## Calculated values of density and volume per atom across crystals of space group I4/mmm

We compute the density and volume per atom of 8 crystals of space group I4/mmm with PET-OMat-S, using UPET 0.3.1, and collect the results in the table below. We obtain the mean atomic mass from the chemical formula, not from the calculations.

| crystal | density (g/cm³) | volume per atom (Å³) | mean atomic mass (u) |
|---|---|---|---|
| K2NaCl3 | 1.9 | 29.7 | 35 |
| YCo2B2 | 6.4 | 11.9 | 46 |
| BSb | 7.1 | 15.6 | 66 |
| CePd2Si2 | 7.7 | 17.7 | 82 |
| LaCo2As2 | 7.7 | 17.4 | 81 |
| LaNi2Sn2 | 7.8 | 21.1 | 99 |
| Ir2Si2Ge | 10.5 | 16.3 | 103 |
| FePt2 | 17.0 | 14.5 | 149 |

K2NaCl3 has the largest volume per atom in the table (29.7 Å³), and YCo2B2 has the smallest volume per atom (11.9 Å³). In this set, the volume per atom does not follow the density in any evident way. We obtain the density by dividing the mean atomic mass (in u) by the volume per atom (in Å³) and multiplying the result by 1.6605 to convert to g/cm³.